### Table of computed refractive index and density for crystals that contain calcium

The table below lists the refractive index and density of 6 crystals that contain calcium. All values were calculated with AM05 in VASP 6.6.1.

```
crystal,long-wavelength refractive index,density (g/cm³)
CaS (rock salt),2.3,2.6
SrCaO2 (P4/mmm),2.0,4.3
CaO (rock salt),2.0,3.4
Ca2SiO4 (I4/mmm),1.9,3.9
CaCl2 (fluorite),1.8,2.5
CaF2 (fluorite),1.5,3.2
```

Among the crystals in the table, CaS has the highest refractive index, at 2.3, and CaF2 has the lowest refractive index, at 1.5. The values given here reveal no systematic dependence of the refractive index on the density.